The table lists the mean nearest-neighbour distance and surface energy of 14 films that contain cadmium, as calculated with MACE-MPA-0 in MACE 0.3.16.

```
crystal            crystal structure    film  mean nearest-neighbour distance (Å)  surface energy (J/m²)
HfCdO3(11-20)                    R3c   8.3 Å                                 2.07                  1.126
Mg2ZnCdO4(010)                  Amm2  16.0 Å                                 1.99                  0.869
Zn2CdO3(11-20)                  P3m1   8.4 Å                                 1.99                  0.688
Cd2Sn3O8(100)                   C2/m  10.6 Å                                 2.10                  0.565
Cd2As2O7(110)                   C2/m   5.6 Å                                 1.82                  0.446
ZnCd2S3(11-20)                  P3m1   6.1 Å                                 2.42                  0.361
Zn3Cd2S5(11-20)                  R3m   5.9 Å                                 2.35                  0.360
Cd3Se2S(10-10)                 P-3m1  13.6 Å                                 2.61                  0.337
MgZn3Cd2S6(10-10)               P31m  11.7 Å                                 2.37                  0.293
Cd5TeSe4(100)                  I-4m2   8.9 Å                                 2.66                  0.231
Cd2AsBr(11-20)                  P3m1   8.3 Å                                 2.70                  0.229
MnCdTe2(10-10)                 P-3m1  14.7 Å                                 2.90                  0.204
BeCd4Te3Se2(010)                  Cm   8.6 Å                                 2.56                  0.175
CdTe(10-10)                 wurtzite  16.2 Å                                 2.84                  0.156
```

Among these crystals, the surface energy of HfCdO3(11-20) is the highest, at 1.126 J/m². That of CdTe(10-10) is the lowest, at 0.156 J/m². Crystals with a larger mean nearest-neighbour distance tend to have a lower surface energy. An exception is found in HfCdO3(11-20) and Cd2As2O7(110): although the mean nearest-neighbour distance of HfCdO3(11-20) is larger (2.07 Å against 1.82 Å), its surface energy is higher than that of Cd2As2O7(110) (1.126 J/m² against 0.446 J/m²). Similarly, Cd5TeSe4(100) and BeCd4Te3Se2(010) do not conform. The mean nearest-neighbour distance of Cd5TeSe4(100), 2.66 Å, is larger than the 2.56 Å of BeCd4Te3Se2(010). Even so, the surface energy of Cd5TeSe4(100) (0.231 J/m²) is higher than that of BeCd4Te3Se2(010) (0.175 J/m²). Averaged over the 5 crystals that contain oxygen, the surface energy is 0.739 J/m². For the remaining crystals the mean is 0.261 J/m².